**Crystals that contain tin: minimum direct gap and volume per atom**

For this table I ran GPAW with rSCAN on 10 crystals that contain tin and took their minimum direct gap and volume per atom from the output.

```
crystal                    minimum direct gap (eV)  volume per atom (Å³)
ScAuSn (half-Heusler)                          1.4                  22.6
SnC (wurtzite)                                 1.3                  15.9
GeSnO4 (Cmmm)                                  1.9                  10.6
Mg4SiSnO8 (F-43m)                              4.0                  10.4
SiSn (zinc blende)                             1.0                  27.1
SiSnC2 (P3m1)                                  2.4                  13.1
Si5Sn (P3m1)                                   0.7                  22.3
SnSiO4 (Cmmm)                                  3.1                   9.8
TiPtSn (half-Heusler)                          1.6                  19.7
BaSnO3 (cubic perovskite)                      2.1                  14.1
```

Where the minimum direct gap is larger, the volume per atom is mostly smaller. One case that goes against this is ScAuSn and SnC: ScAuSn has the larger minimum direct gap of the two (1.4 eV against 1.3 eV), yet its volume per atom of 22.6 Å³ is larger than the 15.9 Å³ of SnC. I get the largest volume per atom for SiSn (27.1 Å³) and the smallest volume per atom for SnSiO4 (9.8 Å³).